## Calculated volume per atom and lattice parameter c of crystals of space group P-3m1 that contain antimony

Here are the volume per atom and lattice parameter c of 8 crystals of space group P-3m1 that contain antimony, as obtained from PBE+D3(BJ) calculations with CP2K.

```
crystal   volume per atom (Å³)  c (Å)
BaMg2Sb2                  32.2  8.093
BaCd2Sb2                  32.1  8.022
SrCd2Sb2                  30.1  7.760
SrZn2Sb2                  26.8  7.634
CaCd2Sb2                  28.2  7.493
Zn2CdSb2                  23.8  7.440
CaZn2Sb2                  25.0  7.343
Sb2O3                     14.5  5.772
```

There is a tendency for the volume per atom to be larger where the lattice parameter c is larger. The trend breaks for SrZn2Sb2 and CaCd2Sb2. Although SrZn2Sb2 has the larger lattice parameter c of the two (7.634 Å and 7.493 Å), its volume per atom is smaller, at 26.8 Å³ against 28.2 Å³. The lattice parameter c rises steadily down the group in CaCd2Sb2 7.493 Å, SrCd2Sb2 7.760 Å, BaCd2Sb2 8.022 Å.